**The net spin moments per atom of crystals that contain titanium**

For 19 crystals that contain titanium, we calculated the net spin moments per atom with LAK, using VASP, and gathered the results in the table. The atomic positions and cell shapes come from an earlier relaxation with PBE. Mean atomic masses need no calculations of this kind, since the formula fixes them.

```
crystal,structure,mean atomic mass (u),net moment per atom (μB)
TiVO4,Cmmm,27,0.167
YTiO3,P3m1,37,0.200
Ti3VO8,P-4m2,27,0.083
TiAl2Pt,Heusler,74,0.562
ZrTiN2,P-6m2,42,0.174
TiBrCl,Imma,54,0.667
HfTiCrN3,P3m1,53,0.355
Ti2NbVO8,Immm,31,0.167
HfTiVN3,C2/c,53,0.288
TiV2WO8,C2/m,38,0.333
TiBrCl,P4/nmm,54,0.666
TiNb3Co8,P-4m2,67,1.222
Ti2TaNbO8,Immm,41,0.167
TiFeBi2O6,Amm2,62,0.400
Sr2TiMoS6,I4/m,51,0.199
TiFe2O5,Cmcm,30,0.000
TiTaO4,Pmn2_1,49,0.066
TiNbO4,Imm2,34,0.165
HfTiVN3,C2/m,53,0.269
```

There is a clear tendency here for a higher mean atomic mass to come with a larger net spin moment per atom. Sr2TiMoS6 and TiV2WO8 go against this trend. Sr2TiMoS6 has the higher mean atomic mass (51 u against 38 u), yet its net spin moment per atom is smaller, at 0.199 μB against 0.333 μB. Averaged over the 10 crystals that contain oxygen, the net spin moment per atom is 0.175 μB. Averaged over all the others, it is 0.489 μB. TiNb3Co8 has the largest net spin moment per atom in the table, at 1.222 μB, and TiFe2O5 the smallest, at 0.000 μB.